**Minimum optical phonon frequency, volume per atom and maximum zone-centre phonon frequency without LO shift of crystals that contain oxygen**

For 12 crystals that contain oxygen, the table gives the minimum optical phonon frequency, volume per atom and maximum zone-centre phonon frequency without LO shift. The calculations used PBEsol+D3(BJ) as implemented in the unnamed code.

```
crystal            min. optical phonon at Γ (cm⁻¹)  volume per atom (Å³)  max. phonon at Γ, no LO shift (cm⁻¹)
MgO2 (Pa-3)                                  216.1                  9.27                                   914
Mg2SiO4 (spinel)                             204.2                  9.24                                   825
Mg2SiSnO6 (R3)                               199.4                  9.81                                   707
Mg2TiO4 (spinel)                             198.1                 10.29                                   782
Mg2SnO4 (spinel)                             147.9                 11.07                                   718
Mg2ZnO3 (P-3m1)                              147.4                  9.24                                   628
TiO2 (I4_1/amd)                              142.2                 11.14                                   629
AlCuO2 (P6_3/mmc)                             71.9                  9.70                                   853
SO2 (Aea2)                                    61.5                 16.85                                  1278
AlAgO2 (P6_3/mmc)                             47.0                 10.72                                   800
KLaZr2O6 (I-42m)                             -97.1                 13.41                                   797
KNbO3 (P4mm)                                -101.8                 12.55                                   578
```

The minimum optical phonon frequency tends to fall as the volume per atom rises. The tendency does not hold for Mg2SiSnO6 and Mg2ZnO3. Although the volume per atom of Mg2SiSnO6 is larger (9.81 Å³ against 9.24 Å³), its minimum optical phonon frequency is higher (199.4 cm⁻¹ against 147.4 cm⁻¹).

The volume per atom of Mg2SiSnO6 (9.81 Å³) is close to that of AlCuO2 (9.70 Å³). The minimum optical phonon frequency, however, is 199.4 cm⁻¹ for Mg2SiSnO6 and 71.9 cm⁻¹ for AlCuO2. Averaged over the 6 crystals that contain magnesium, the volume per atom is 9.82 Å³. The other crystals average 12.39 Å³. We report imaginary phonon frequencies as negative values. Their presence indicates that the structure does not remain stable in this form.